## Films with (11-20) faces: electron affinity and surface energy

The electron affinity and surface energy of 9 films with (11-20) faces were obtained from HSE06 calculations run in the unnamed plane-wave code, and the results are tabulated here.

<table>
<tr><th>crystal</th><th>crystal structure</th><th>film</th><th>electron affinity (eV)</th><th>surface energy (J/m²)</th></tr>
<tr><td>MgCN2(11-20)</td><td>P6_3/mmc</td><td>4.9 Å</td><td>1.8</td><td>0.8</td></tr>
<tr><td>SrMg2As2(11-20)</td><td>P-3m1</td><td>13.2 Å</td><td>2.7</td><td>0.8</td></tr>
<tr><td>CaSnO3(11-20)</td><td>R-3</td><td>11.0 Å</td><td>3.3</td><td>1.2</td></tr>
<tr><td>ScInSe2(11-20)</td><td>R3m</td><td>5.7 Å</td><td>3.5</td><td>0.5</td></tr>
<tr><td>MgTe(11-20)</td><td>NiAs type</td><td>8.4 Å</td><td>3.7</td><td>0.2</td></tr>
<tr><td>ZnTe(11-20)</td><td>P6_422</td><td>7.1 Å</td><td>3.9</td><td>0.3</td></tr>
<tr><td>Pb5Te3Se2(11-20)</td><td>R-3m</td><td>6.7 Å</td><td>4.1</td><td>0.4</td></tr>
<tr><td>Al2Ga3SbP4(11-20)</td><td>R3m</td><td>5.9 Å</td><td>4.8</td><td>0.8</td></tr>
<tr><td>CdSnO3(11-20)</td><td>R3c</td><td>11.1 Å</td><td>5.2</td><td>1.2</td></tr>
</table>

In this set of crystals, the surface energy gave no clear indication of the electron affinity. The 3 crystals that contain tellurium had a mean surface energy of 0.3 J/m², the others one of 0.9 J/m².